Crystals with the cubic perovskite structure that contain fluorine, computed lattice parameter a and formation energy

For 11 crystals with the cubic perovskite structure that contain fluorine, lattice parameter a and formation energy were calculated with PBE, using GPAW. The results are tabulated below.

\begin{tabular}{lrr}
\hline
crystal & a (Å) & formation energy (eV/atom) \\
\hline
KMgF3 & 4.05 & -3.268 \\
RbVF3 & 4.23 & -2.614 \\
CsPbF3 & 4.90 & -2.503 \\
MgAgF3 & 3.99 & -2.463 \\
CsSnF3 & 4.79 & -2.444 \\
RbSnF3 & 4.73 & -2.416 \\
KNiF3 & 4.06 & -2.189 \\
CsTlF3 & 4.78 & -2.176 \\
CsNaF3 & 4.58 & -2.099 \\
TlSnF3 & 4.71 & -1.982 \\
TlNiF3 & 4.14 & -1.713 \\
\hline
\end{tabular}

In this set, formation energy does not follow lattice parameter a in any clear way. The 3 crystals that contain thallium have a mean formation energy of −1.957 eV/atom. The others average −2.499 eV/atom.